Calculations with PET-OMAD-S+D3(BJ) in UPET 0.3.1 gave the mean nearest-neighbour distance and layer spacing shown here for 14 sheets that contain tellurium.

| crystal | form | mean nearest-neighbour distance (Å) | layer spacing (Å) |
|---|---|---|---|
| Bi2TeSe2 | 2 layers | 2.91 | 9.4167 |
| Sb2TeSeS | 3 layers | 2.79 | 9.2667 |
| Sb2Te3 | 2 layers | 2.99 | 9.7696 |
| InTe | turned 180°, Te over Te | 2.78 | 9.3151 |
| Sb2TeSe2 | turned 180°, Se over Se | 2.84 | 10.3378 |
| MoTeSe | 5 layers | 2.57 | 6.3952 |
| W2MoTeS5 | 2 layers | 2.42 | 6.1300 |
| Bi2Te3 | 2 layers | 3.06 | 9.9379 |
| Sb2Te2Se | 2 layers | 2.92 | 9.5755 |
| Bi4Te3S3 | 2 layers | 2.83 | 9.8734 |
| TaIrTe4 | 2 layers | 2.69 | 6.3145 |
| BiSbTe2S | 2 layers | 2.92 | 9.4931 |
| Bi2Te2Se | parallel, Te over Bi | 3.01 | 9.9891 |
| GaInTeSe | parallel, Se over Ga | 2.61 | 8.0439 |

The layer spacing is largest for Sb2TeSe2 (10.3378 Å) and smallest for W2MoTeS5 (6.1300 Å). Where the mean nearest-neighbour distance is larger, the layer spacing is mostly larger as well. The tendency does not hold in every case. Compare Sb2Te3 and Sb2TeSe2: the former has the larger mean nearest-neighbour distance (2.99 Å against 2.84 Å), but its layer spacing is smaller (9.7696 Å against 10.3378 Å). The 5 crystals that contain bismuth have a mean layer spacing of 9.7420 Å, the remaining ones a mean of 8.3498 Å.